The table below lists the minimum direct gaps of 6 crystals of space group R-3m, calculated with LDA in Quantum ESPRESSO. Structural relaxation was carried out separately, with r2SCAN+rVV10, prior to these calculations. Note on the columns: the mean atomic mass is obtained from the formula, not from the calculations.

\begin{tabular}{lrr}
\hline
crystal & minimum direct gap (eV) & mean atomic mass (u) \\
\hline
BS & 3.0 & 21.4 \\
GeBi2Te4 & 0.6 & 143.0 \\
InS & 0.5 & 73.4 \\
Pb4Sb2Te2S5 & 0.2 & 114.4 \\
GaS & 1.3 & 50.9 \\
AlS & 2.4 & 29.5 \\
\hline
\end{tabular}

In general, the larger the minimum direct gap, the lower the mean atomic mass, although the trend is not strict. Compare GeBi2Te4 and InS: the minimum direct gap is 0.6 eV for GeBi2Te4 and 0.5 eV for InS, so GeBi2Te4 has the larger minimum direct gap. Its mean atomic mass, however, is higher: 143.0 u against 73.4 u. In the series BS 3.0 eV, AlS 2.4 eV, GaS 1.3 eV, InS 0.5 eV, one element moves down a group of the periodic table, and the minimum direct gap falls at each step.